Computed values of net spin moments per atom for crystals that contain antimony

This table presents the net spin moments per atom of 10 crystals that contain antimony. The values were computed with PBEsol+SOC using VASP. All calculations start from geometries that had been relaxed with PBEsol. The column for mean atomic mass follows from the formula of each crystal and does not depend on the calculations.

```
crystal    structure  mean atomic mass (u)  net moment per atom (μB)
CsFeSb        P4/nmm                 103.5                       0.0
CsMnSb        P4/nmm                 103.2                       0.0
Gd4BiSbO4     P4/mmm                 102.4                       2.8
CsVSb         P4/nmm                 101.9                       0.0
Gd4BiSbN4     P4/mmm                 101.6                       2.5
Gd2SbO2       I4/mmm                  93.7                       2.8
CoSb          P6/mmm                  90.3                       0.2
RbMnSb        P4/nmm                  87.4                       1.4
FeNiSb         P-62m                  78.8                       0.7
CrSbO3           R3c                  44.4                       0.0
```

A similar mean atomic mass does not imply a similar net spin moment per atom: CsFeSb and Gd4BiSbN4 have mean atomic masses of 103.5 u and 101.6 u but net spin moments per atom of 0.0 μB and 2.5 μB. The values of the mean atomic mass and the net spin moment per atom vary independently of each other in this table, as far as can be seen.